I ran LDA calculations in Quantum ESPRESSO 7.5 for 17 crystals of two elements, and the table collects the resulting density of states near the Fermi level and Fermi velocity. The structures themselves come from an earlier relaxation with PBEsol. No calculation lies behind the mean atomic mass. The formula fixes it.

\begin{tabular}{lrrrr}
\hline
crystal & structure & mean atomic mass (u) & DOS within 0.2 eV of the Fermi level (states/eV per atom) & mean Fermi velocity (×10⁵ m/s) \\
\hline
Re3Mo & Pmm2 & 163.65 & 1.05 & 4.106 \\
AuSn & CsCl type & 157.84 & 0.42 & 12.414 \\
Ga2Pt & antifluorite & 111.51 & 0.39 & 10.177 \\
NbMo3 & P2/m & 95.19 & 0.50 & 7.324 \\
InAs & rock salt & 94.87 & 0.57 & 8.608 \\
MoAs2 & I4/mmm & 81.93 & 0.68 & 5.585 \\
CaGe2 & R-3m & 61.78 & 0.18 & 4.632 \\
Co3Cu & P4/mmm & 60.09 & 1.13 & 2.818 \\
MnCo & WC type & 56.94 & 1.28 & 3.224 \\
Ti2Zn & I4/mmm & 53.70 & 1.09 & 2.479 \\
Ti2Co & I4/mmm & 51.56 & 0.94 & 2.595 \\
GaSi & I-4m2 & 48.90 & 0.43 & 11.550 \\
CoSi2 & P6/mmm & 38.37 & 0.99 & 3.614 \\
NiSi2 & fluorite & 38.29 & 0.29 & 6.831 \\
Al3Co & R-3m & 34.97 & 0.54 & 4.756 \\
TiSi2 & fluorite & 34.68 & 1.11 & 3.335 \\
Si3C & P3m1 & 24.07 & 0.24 & 5.406 \\
\hline
\end{tabular}

If I sort the table by density of states near the Fermi level, MnCo comes out on top at 1.28 states/eV per atom and CaGe2 at the bottom at 0.18 states/eV per atom. Crystals with a higher density of states near the Fermi level mostly turn out to have a lower Fermi velocity.

The rule does not hold for InAs compared with CaGe2. Its density of states near the Fermi level is higher (0.57 states/eV per atom versus 0.18 states/eV per atom), but its Fermi velocity is higher (8.608 ×10⁵ m/s versus 4.632 ×10⁵ m/s). The 3 crystals that contain titanium average 1.05 states/eV per atom in density of states near the Fermi level. The remaining ones average 0.62 states/eV per atom.